Films that contain calcium: calculated surface energy, electron affinity, ionisation energy and band gap

The surface energy, electron affinity, ionisation energy and band gap of 9 films that contain calcium are listed below. They were computed with Quantum ESPRESSO 7.5, using PBE.

| crystal | crystal structure | film | surface energy (J/m²) | electron affinity (eV) | ionisation energy (eV) | band gap (eV) |
|---|---|---|---|---|---|---|
| CaV2O6(010) | C2/m | 3.7 Å | 0.334 | 4.7 | 7.2 | 2.56 |
| CaTa2O6(100) | P4_2/mnm | 9.8 Å | 0.693 | 4.5 | 7.6 | 3.02 |
| CaCdF4(101) | P4/mmm | 6.4 Å | 0.342 | 3.8 | 8.0 | 4.21 |
| CaGa2P2(11-20) | P6_3/mmc | 3.9 Å | 0.621 | 3.2 | 3.8 | 0.68 |
| CaZrPN(11-20) | R3m | 5.3 Å | 1.040 | 2.9 | 4.1 | 1.17 |
| CaH2(100) | Pnma | 11.8 Å | 0.539 | 2.2 | 5.4 | 3.13 |
| CaLaAlO4(100) | I4mm | 5.6 Å | 1.295 | 1.9 | 4.0 | 2.04 |
| Ca2HN(11-20) | P-3m1 | 7.0 Å | 0.889 | 1.6 | 2.4 | 0.78 |
| CaF2(010) | Pnma | 7.3 Å | 0.466 | 1.4 | 8.0 | 6.56 |

Of all crystals in the table, CaF2(010) has the largest band gap, at 6.56 eV. The smallest band gap belongs to CaGa2P2(11-20), at 0.68 eV. Most crystals with a higher ionisation energy also have a larger band gap. The rule is not strict. CaV2O6(010) and CaH2(100) go against this tendency. The ionisation energy of CaV2O6(010) is higher, 7.2 eV against 5.4 eV. Yet its band gap is smaller, 2.56 eV against 3.13 eV.